Lattice parameter a and density across crystals of space group F-43m that contain oxygen

We calculated the lattice parameter a and density of 14 crystals of space group F-43m that contain oxygen with r2SCAN, using VASP, and collect the values below. Mean atomic masses are taken from the formulas and do not depend on the calculations.

\begin{tabular}{lrrr}
\hline
crystal & mean atomic mass (u) & a (Å) & density (g/cm³) \\
\hline
ZnSO4 & 27 & 7.778 & 2.28 \\
MgZnAl4O8 & 23 & 8.079 & 4.10 \\
AlGaFe4O8 & 32 & 8.320 & 5.17 \\
KLaMgTeO6 & 43 & 7.896 & 5.75 \\
BaSrZrVO6 & 46 & 8.062 & 5.87 \\
BaMgHfTiO6 & 48 & 8.023 & 6.22 \\
KSrTaNbO6 & 50 & 8.033 & 6.36 \\
NaLaHfNbO6 & 53 & 8.078 & 6.67 \\
BaNaSnBiO6 & 58 & 8.270 & 6.86 \\
NaLaHfSnO6 & 56 & 8.105 & 6.93 \\
BaSrHfVO6 & 55 & 8.023 & 7.08 \\
NaHfTiBiO6 & 55 & 7.933 & 7.38 \\
CsLaTaFeO6 & 60 & 8.091 & 7.58 \\
SrHfTiPbO6 & 62 & 8.033 & 7.91 \\
\hline
\end{tabular}

SrHfTiPbO6 reaches the highest density in the table (7.91 g/cm³), while ZnSO4 has the lowest (2.28 g/cm³). As the mean atomic mass grows, the density tends to grow with it, though not in every case. An exception appears between BaNaSnBiO6 (mean atomic mass 58 u, density 6.86 g/cm³) and NaHfTiBiO6 (mean atomic mass 55 u, density 7.38 g/cm³). The mean atomic mass is higher for BaNaSnBiO6, but its density is lower. Despite its heavier atoms, BaNaSnBiO6 has a lower density than NaHfTiBiO6, because each atom in BaNaSnBiO6 occupies 14.14 Å³ while each atom in NaHfTiBiO6 occupies 12.48 Å³.